## Crystals that contain indium: density and volume per atom

Here are density and volume per atom for 10 crystals that contain indium. None of these are measured. They were calculated with PBE in Quantum ESPRESSO. The mean atomic mass is not a calculated result. It follows from the formula.

| crystal | density (g/cm³) | volume per atom (Å³) | mean atomic mass (u) |
|---|---|---|---|
| AlIn3Sb4 (R3m) | 5.1 | 34.73 | 107.3 |
| Ga2InSb3 (P3m1) | 5.3 | 32.06 | 103.3 |
| In6As5P (Cm) | 5.2 | 29.05 | 91.2 |
| Ga2In2SbP3 (Amm2) | 4.7 | 25.90 | 73.0 |
| GaInAsP (Pm) | 4.8 | 24.97 | 72.6 |
| MgInAg2 (Heusler) | 7.6 | 19.36 | 88.7 |
| In3Ni2Cu (Cmmm) | 8.1 | 17.96 | 87.6 |
| YSc2In2N5 (C2/m) | 6.2 | 12.74 | 47.8 |
| In2B2PN3 (Cm) | 5.4 | 12.46 | 40.5 |
| Al2InN3 (Immm) | 5.8 | 10.08 | 35.1 |

As a rule, a larger volume per atom comes with a higher mean atomic mass. The rule is not strict. Compare Ga2In2SbP3 with MgInAg2. Ga2In2SbP3 has the larger volume per atom: 25.90 Å³ against 19.36 Å³. Its mean atomic mass is lower, though: 73.0 u against 88.7 u. GaInAsP versus In3Ni2Cu is likewise an exception. Volume per atom: 24.97 Å³ for GaInAsP, 17.96 Å³ for In3Ni2Cu. So GaInAsP has the larger volume per atom. Mean atomic mass: 72.6 u for GaInAsP, 87.6 u for In3Ni2Cu. So its mean atomic mass is lower. AlIn3Sb4 has the largest volume per atom, at 34.73 Å³. Al2InN3 has the smallest, at 10.08 Å³. Group the crystals. 3 of them contain nitrogen, with a mean volume per atom of 11.76 Å³. The others give a mean of 26.29 Å³.

Volumes from PBE are usually slightly larger than measured ones, and densities slightly lower.